## Calculated volume per atom, band gap and effective electron mass of crystals that contain oxygen

Calculations with VASP at the PBE+D3(BJ) level yielded the volume per atom, band gap and effective electron mass reported below for 8 crystals that contain oxygen.

\begin{tabular}{lrrrr}
\hline
crystal & structure & volume per atom (Å³) & band gap (eV) & electron mass (mₑ) \\
\hline
SnO2 & P6\_222 & 22.9 & 1.9 & 0.4 \\
CdSn5O6 & Cm & 17.4 & 0.4 & 0.4 \\
Na2HgO2 & I4/mmm & 15.4 & 1.7 & 0.6 \\
HfSb2H2O6 & P-3m1 & 15.3 & 2.8 & 0.5 \\
TaVMo2O11 & R3m & 14.9 & 1.3 & 0.8 \\
SiO2 & Pna2\_1 & 14.4 & 5.8 & 0.5 \\
LiBiH4O4 & P2/m & 9.8 & 1.7 & 0.7 \\
Be3HgO4 & I-42m & 9.0 & 1.6 & 0.3 \\
\hline
\end{tabular}

The band gap ranges from 0.4 eV for CdSn5O6 to 5.8 eV for SiO2. Within this table, the volume per atom and the band gap show no clear relation to each other.

The band gaps obtained with PBE+D3(BJ) are, as a rule, smaller than those found by measurement. Whether each of these crystals can actually be made cannot be decided from such calculations, and some are known only on paper.